# Calculated formation energy, density of states near the Fermi level and mean nearest-neighbour distance of crystals of three elements

Using GPAW at the LDA level, the formation energy, density of states near the Fermi level and mean nearest-neighbour distance were obtained for 8 crystals of three elements. They are listed below. The mean atomic mass column is obtained from the formula, not from the calculations.

```
crystal                formation energy (eV/atom)  mean atomic mass (u)  DOS within 0.2 eV of the Fermi level (states/eV per atom)  mean nearest-neighbour distance (Å)
TaW2Mo (Pmmm)                             -0.1131                   161                                                        0.4                                2.722
SnTeSe (R3m)                              -0.0979                   108                                                        0.6                                2.895
TaNiSi (half-Heusler)                     -0.4048                    89                                                        0.7                                2.411
YTaN2 (P6_3/mmc)                          -1.8833                    74                                                        0.0                                2.233
Ti2RuMo (Heusler)                         -0.3999                    73                                                        0.9                                2.646
HfTiSi2 (Pmmm)                            -0.5565                    71                                                        0.5                                2.659
ScCu2Si2 (I4/mmm)                         -0.5680                    46                                                        0.2                                2.400
Al2NiCu (Heusler)                         -0.4753                    44                                                        0.2                                2.489
```

Where the mean nearest-neighbour distance is larger, the formation energy is mostly higher too. The tendency does not hold for HfTiSi2 and TaNiSi. Although HfTiSi2 has the larger mean nearest-neighbour distance of the two (2.659 Å, 2.411 Å), its formation energy of -0.5565 eV/atom is lower than the -0.4048 eV/atom of TaNiSi. The largest mean nearest-neighbour distance belongs to SnTeSe (2.895 Å) and the smallest to YTaN2 (2.233 Å).